Computed minimum direct gaps of crystals that contain oxygen

LDA calculations in GPAW 26.7.0 supplied the minimum direct gaps of the 20 crystals that contain oxygen in the following table. The crystal structures had been relaxed beforehand with PBEsol. The column of mean atomic mass derives from the formula alone, not from the calculations.

| crystal | structure | minimum direct gap (eV) | mean atomic mass (u) |
|---|---|---|---|
| SrHf2PbO6 | I-42m | 3.4 | 74.78 |
| PbZrO3 | I4/mcm | 2.2 | 69.28 |
| Ta2O5 | I4/mmm | 1.5 | 63.13 |
| Ba2HfTiO6 | P4/mmm | 1.9 | 59.70 |
| ScAlBi2O6 | R-3 | 2.6 | 58.59 |
| Ba2SrSn3O9 | Cmmm | 1.2 | 57.49 |
| Sr2TaGaO6 | I4/m | 4.0 | 52.19 |
| Sr2HfTiO6 | Pmm2 | 2.7 | 49.76 |
| ScTaO4 | Pc | 3.0 | 48.32 |
| BaHfAl2O6 | R32 | 3.2 | 46.58 |
| Zn3CdO4 | P-43m | 0.2 | 46.57 |
| NbInO4 | Cmmm | 2.0 | 45.29 |
| CdSeO4 | Pmn2_1 | 2.1 | 42.56 |
| Ba2SrP2O8 | R-3m | 5.5 | 42.48 |
| GaCuO2 | Pna2_1 | 0.2 | 41.32 |
| Zr3SiO8 | P-4m2 | 1.7 | 35.81 |
| NaLaTi2O6 | I-42m | 2.1 | 35.36 |
| KLiNb2O6 | R32 | 1.9 | 32.78 |
| NaLiNb2O6 | R3 | 3.1 | 31.17 |
| TiO2 | P6_3/mmc | 3.3 | 26.62 |

CdSeO4 and Ba2SrP2O8 have almost the same mean atomic mass (42.56 u and 42.48 u) but a clearly different minimum direct gap (2.1 eV and 5.5 eV). Between mean atomic mass and minimum direct gap the table reveals no consistent trend. For the 5 crystals that contain strontium, the mean minimum direct gap comes to 3.4 eV. The remaining crystals average 2.1 eV.